**Density of states near the Fermi level and defect formation energy computed for point defects in crystals that contain calcium**

The table lists the density of states near the Fermi level and defect formation energy of 12 point defects in crystals that contain calcium. All values were calculated with PBEsol in the unnamed code.

| crystal | crystal structure | defect | DOS within 0.4 eV of the Fermi level (states/eV per atom) | defect formation energy (eV) |
|---|---|---|---|---|
| Ba2CaNb4PbO12 | I4/mmm | Pb-on-Ba antisite, cell of 40 atoms | 0.29 | 4.5 |
| Ca2Al7Cu | P4mm | Ca vacancy (next to 12 Al and 4 Cu), cell of 39 atoms | 0.30 | 3.1 |
| Ca4In2N | I4_1/amd | N vacancy, cell of 27 atoms | 0.35 | 3.0 |
| CaSi2 | R-3m | C interstitial, −1.2% biaxial strain in the (0001) plane, cell of 49 atoms | 0.21 | 2.4 |
| CaMg14Nb | P-6m2 | Ca interstitial, cell of 49 atoms | 0.59 | 1.2 |
| CaZrCo4Si4 | C2/m | Si-on-Co antisite (site 1 of 2), cell of 30 atoms | 0.58 | 1.2 |
| CaB3C3 | R3m | B vacancy, cell of 27 atoms | 0.20 | 1.1 |
| BaSrCa8 | P4/m | Ca vacancy (next to 1 Ba, 9 Ca and 2 Sr), cell of 29 atoms | 1.29 | 1.1 |
| CaHfAg2Sb4 | P4mm | Ca interstitial, cell of 33 atoms | 0.31 | 1.1 |
| SrCaCu2P2 | P-3m1 | Cu vacancy, cell of 23 atoms | 0.17 | 0.7 |
| Ca3La3Pb2 | R-3m | Ca-on-La antisite, cell of 32 atoms | 0.85 | 0.2 |
| SrCaIr3O8 | R3m | Ca-on-Ir antisite, cell of 26 atoms | 0.54 | -4.4 |

The table shows no clear relation between the defect formation energy and the density of states near the Fermi level. The 3 crystals that contain strontium have a mean defect formation energy of -0.9 eV. The remaining crystals average 2.0 eV. Defects here are uncharged. The pure elements serve as the reservoir for atoms added or removed.